### Elastic constant C44 and elastic constant C12 of elemental crystals

The elastic constant C44 and elastic constant C12 of 8 elemental crystals are listed in the table below. All values were calculated at the revTPSS level with VASP.

| crystal | C44 (GPa) | C12 (GPa) |
|---|---|---|
| Si (diamond) | 74.67 | 62.6 |
| W (bcc) | 161.00 | 217.2 |
| Ta (bcc) | 88.71 | 169.4 |
| Au (bcc) | 80.07 | 175.4 |
| Rh (fcc) | 219.92 | 210.9 |
| Sn (diamond) | 25.14 | 32.6 |
| Au (fcc) | 45.27 | 165.6 |
| Fe (bcc) | 118.58 | 176.2 |

Of all entries, W shows the highest elastic constant C12 (217.2 GPa) and Sn the lowest (32.6 GPa). A tendency for the elastic constant C44 to be higher in crystals whose elastic constant C12 is higher can be seen in the table. This tendency does not hold for W and Rh. Although W has the higher elastic constant C12 of the two (217.2 GPa against 210.9 GPa), its elastic constant C44, 161.00 GPa, is lower than that of Rh, 219.92 GPa. The mean elastic constant C12 amounts to 184.6 GPa for the 4 crystals that have the bcc structure and to 117.9 GPa for the others.